## Crystals of space group R3m compared by band gaps

This table gives calculated values of the band gaps for 7 crystals of space group R3m, obtained with PBEsol0 in VASP 6.6.1. Before these calculations, the structures had been relaxed with a different method, r2SCAN. Unlike the calculated properties, the mean atomic mass requires nothing beyond the formula.

```
crystal	band gap (eV)	mean atomic mass (u)
MgGaInO4	4.33	38.98
AlGa3InP5	2.53	50.58
Al3GaInP5	2.42	42.04
AlIn4P5	2.25	64.11
MgHgTeSe	1.27	107.87
CdPbTeSe	1.09	131.55
AlIn4As5	1.09	86.09
```

In most of the table, where the band gap is larger, the mean atomic mass is lower. The tendency does not hold for AlGa3InP5 and Al3GaInP5. The band gap of AlGa3InP5, 2.53 eV, is larger than that of Al3GaInP5, 2.42 eV, but its mean atomic mass, 50.58 u, is higher than the 42.04 u of Al3GaInP5. The 3 crystals that contain gallium have a mean band gap of 3.09 eV. For the others the mean is 1.43 eV.